For this exercise we take 13 point defects in crystals that contain gold and tabulate their change in volume per atom, distance to the site's neighbours and density of states near the Fermi level. Every value was calculated with PBEsol, using the unnamed code.

| crystal | crystal structure | defect | change in volume (%) | mean distance to neighbours (Å) | DOS within 0.4 eV of the Fermi level (states/eV per atom) |
|---|---|---|---|---|---|
| InAuPd2Sn | P3m1 | Cd-doped, cell of 30 atoms | 1.6 | 2.883 | 0.37 |
| AuPt7 | Fm-3m | Ag-doped, cell of 32 atoms | 0.3 | 2.795 | 1.22 |
| TiAu2 | I4/mmm | Ag-doped, cell of 27 atoms | 0.0 | 2.805 | 0.69 |
| NbAu2 | P6/mmm | 5.56% Pt | -0.5 | 2.828 | 0.33 |
| ThAl2Au2 | P4/nmm | Cd-doped, cell of 30 atoms | 0.8 | 2.645 | 0.40 |
| In2Au | antifluorite | 6.25% Ag | -0.9 | 2.853 | 0.34 |
| MgAu2Sn2Pb | R3m | 12.5% Ge | -1.2 | 2.658 | 0.40 |
| In4Co7Au | P2/m | Zn-doped, cell of 24 atoms | -1.7 | 2.713 | 1.20 |
| ThAu | Cmcm | Hf-doped, cell of 24 atoms | -1.9 | 2.929 | 0.98 |
| In3Au4Sn3 | P3m1 | Ag-doped, cell of 30 atoms | 0.0 | 2.845 | 0.36 |
| CaAu2Ge2 | I4/mmm | Al-doped, cell of 25 atoms | -0.2 | 2.510 | 0.34 |
| Au | fcc | Zr-doped, cell of 27 atoms | 0.9 | 2.881 | 0.39 |
| TiAu | P4/nmm | Ag-doped, cell of 32 atoms | 0.0 | 2.964 | 0.59 |

- In this table there is no clear relation between the distance to the site's neighbours and the change in volume per atom.
- The distance to the site's neighbours is largest for Ag-doped TiAu (2.964 Å) and smallest for Al-doped CaAu2Ge2 (2.510 Å).
- Although Cd-doped ThAl2Au2 and MgAu2Sn2Pb with 12.5% Ge share practically the same distance to the site's neighbours (2.645 Å, 2.658 Å), their changes in volume per atom of 0.8 % and -1.2 % are clearly apart.